### Mean nearest-neighbour distance and Fermi velocity of crystals that contain platinum

For 11 crystals that contain platinum, PBE calculations in Quantum ESPRESSO 7.5 yield the mean nearest-neighbour distance and Fermi velocity shown in the table.

\begin{tabular}{lrr}
\hline
crystal & mean nearest-neighbour distance (Å) & mean Fermi velocity (×10⁵ m/s) \\
\hline
Ag3Pt (Cu3Au type) & 2.89 & 8.506 \\
Cu3Pt (Pmmm) & 2.58 & 6.835 \\
Ca2ZnPt (Amm2) & 2.82 & 4.837 \\
TiHgPt2 (Heusler) & 2.80 & 4.532 \\
TiPtSi2 (P4/mmm) & 2.68 & 4.306 \\
FePt3 (Cu3Au type) & 2.77 & 3.178 \\
MnCoPdPt (Pmm2) & 2.67 & 3.045 \\
CoCu2Pt (P2/m) & 2.60 & 2.836 \\
CuPt3 (Pmmm) & 2.71 & 2.654 \\
PdPt (I4\_1/amd) & 2.79 & 2.625 \\
VPt3 (Cu3Au type) & 2.77 & 2.547 \\
\hline
\end{tabular}

The mean nearest-neighbour distance ranges from 2.58 Å for Cu3Pt up to 2.89 Å for Ag3Pt. The table shows no clear relation between the mean nearest-neighbour distance and the Fermi velocity.